Here you find 12 silicon vacancies in crystals that contain tin with their defect formation energy, maximum shift of a host atom and outward shift of the neighbours, all calculated with PET-OMat-S using UPET 0.3.1.

```
crystal      crystal structure                                                defect  defect formation energy (eV)  max. shift of a host atom (Å)  mean outward shift of neighbours (Å)
SnSiO4                 P-42_1m                          Si vacancy, cell of 23 atoms                         12.86                            0.2                                   0.1
Si3SnO8                   Cmmm            Si vacancy (site 1 of 2), cell of 23 atoms                         12.73                            0.3                                   0.2
Si4SnC5                   P3m1            Si vacancy (site 4 of 4), cell of 29 atoms                          7.18                            0.3                                   0.2
Si7SnC8                     Pm            Si vacancy (site 1 of 7), cell of 31 atoms                          7.03                            0.2                                   0.2
Si6Ge3Sn                   R3m            Si vacancy (site 4 of 6), cell of 29 atoms                          2.81                            0.3                                  -0.2
Si6Ge7Sn                    R3            Si vacancy (site 1 of 2), cell of 27 atoms                          2.43                            0.5                                  -0.3
Si7Sn                     Cmm2            Si vacancy (site 2 of 5), cell of 23 atoms                          2.28                            2.0                                  -0.4
Si4Ge3Sn2C3               P3m1            Si vacancy (site 2 of 4), cell of 35 atoms                          1.92                            0.4                                   0.1
Si7Sn3                     R3m            Si vacancy (site 1 of 7), cell of 29 atoms                          1.77                            2.1                                  -0.6
Si2Ge3Sn                    Cm            Si vacancy (site 1 of 3), cell of 35 atoms                          1.73                            0.5                                  -0.3
Si2GeSn                   P3m1  Si vacancy (next to 1 Si and 3 Sn), cell of 35 atoms                          1.51                            0.4                                  -0.3
Si4GeSn3                   R3m            Si vacancy (site 3 of 4), cell of 31 atoms                          1.34                            0.5                                  -0.2
```

In most cases, the crystals whose maximum shift of a host atom is larger are those whose defect formation energy is lower. There are exceptions, such as the Si vacancy in Si7Sn and the Si vacancy in Si2GeSn: the Si vacancy in Si7Sn has the larger maximum shift of a host atom (2.0 Å against 0.4 Å), yet its defect formation energy is higher (2.28 eV against 1.51 eV). A mean defect formation energy of 1.96 eV holds for the 6 crystals that contain germanium, and one of 7.31 eV for all others.

The defects are neutral, and their energies are given for atoms exchanged with the pure elements.